## Crystals of space group R-3m compared by elastic constant C12 and formation energy

This table covers 14 crystals of space group R-3m. It shows elastic constant C12 and formation energy. Each value is a PET-MAD-S 1.6 result from UPET.

| crystal | C12 (GPa) | formation energy (eV/atom) |
|---|---|---|
| HgCN2 | 70.5 | 0.41 |
| Si3Pb3N8 | 117.1 | 0.30 |
| Zn4GaAgOs2 | 151.9 | 0.28 |
| CdAg4Sb2 | 87.4 | 0.07 |
| Ag4AsBr | 41.4 | 0.02 |
| LiAg4Sb2 | 55.7 | -0.09 |
| Nb4WSi5 | 92.4 | -0.10 |
| Ge4SeS3 | 26.2 | -0.16 |
| Ca4Li2ZnCd | 15.2 | -0.18 |
| BaSr4Al9 | 19.9 | -0.31 |
| ZnSnSe2 | 52.1 | -0.46 |
| BaHgTe2 | 49.3 | -0.98 |
| Zr2Nb2CN3 | 152.9 | -1.38 |
| Hf3Ti4N7 | 135.1 | -1.93 |

Of all the crystals here, HgCN2 has the highest formation energy. Its value is 0.41 eV/atom. The lowest formation energy is that of Hf3Ti4N7, -1.93 eV/atom. Compare elastic constant C12 with formation energy. No clear pattern emerges in this table.